Using MACE 0.3.16 at the MACE-MPA-0 level, we calculated the mean nearest-neighbour distance and bulk modulus of 10 crystals of space group Amm2. The results are tabulated below.

| crystal | mean nearest-neighbour distance (Å) | bulk modulus (GPa) |
|---|---|---|
| Ba2SiGe | 3.009 | 29.6 |
| Sr8Au5Pt3As8 | 2.786 | 62.7 |
| Ti3Pd2PtGe3 | 2.567 | 155.3 |
| NiPd5Ge3 | 2.478 | 148.7 |
| NiPd5Si3 | 2.436 | 165.5 |
| Ni2PdPtRu2Si3 | 2.335 | 202.8 |
| MgSnSeC | 2.285 | 70.0 |
| SrTi2PbO6 | 1.995 | 67.7 |
| Ti5NbO10 | 1.950 | 141.2 |
| ZrTi3N4O2 | 1.914 | 143.1 |

There is no obvious connection between the mean nearest-neighbour distance and the bulk modulus of these crystals. Of the crystals listed, Ba2SiGe has the largest mean nearest-neighbour distance (3.009 Å) and ZrTi3N4O2 the smallest (1.914 Å).